Given below: density of states near the Fermi level and volume per atom of 16 crystals that contain gallium. All values were calculated with SCAN, using VASP.

| crystal | DOS within 0.2 eV of the Fermi level (states/eV per atom) | volume per atom (Å³) |
|---|---|---|
| GaInBi2 (P3m1) | 0.10 | 34.9 |
| Ga3Pt2 (P-3m1) | 0.20 | 15.9 |
| GaMo3 (Pm-3n) | 0.44 | 15.0 |
| AlGaSbN (Pmm2) | 0.28 | 18.3 |
| GaInSbN (R3m) | 0.20 | 21.6 |
| Al2GaInSe6 (P-3m1) | 0.37 | 24.2 |
| AlGaAsN (P3m1) | 0.11 | 16.5 |
| AlGaRu2 (Heusler) | 0.77 | 13.1 |
| AlGaCo2 (Heusler) | 0.47 | 11.2 |
| Cr3GaN (Pm-3m) | 0.89 | 10.9 |
| Ga2Cu3Ag (P3m1) | 0.28 | 13.7 |
| GaInSbN (P3m1) | 0.18 | 21.5 |
| Al2Ga (CdI2 type) | 0.36 | 16.4 |
| AlGaAsN (Pmm2) | 0.10 | 16.0 |
| Cr3GaO (Pm-3m) | 0.68 | 10.9 |
| GaInSb2N4 (Pm) | 0.06 | 16.6 |

Range of the density of states near the Fermi level: from 0.06 states/eV per atom for GaInSb2N4 to 0.89 states/eV per atom for Cr3GaN. Crystals with a higher density of states near the Fermi level mostly have a smaller volume per atom. Counterexample: Al2GaInSe6 and AlGaAsN (Pmm2). Density of states near the Fermi level: 0.37 states/eV per atom and 0.10 states/eV per atom. Volume per atom: 24.2 Å³ and 16.0 Å³. So Al2GaInSe6 has the higher density of states near the Fermi level and yet the larger volume per atom. For the 5 crystals that contain indium, the density of states near the Fermi level averages 0.18 states/eV per atom. For the remaining crystals it averages 0.42 states/eV per atom.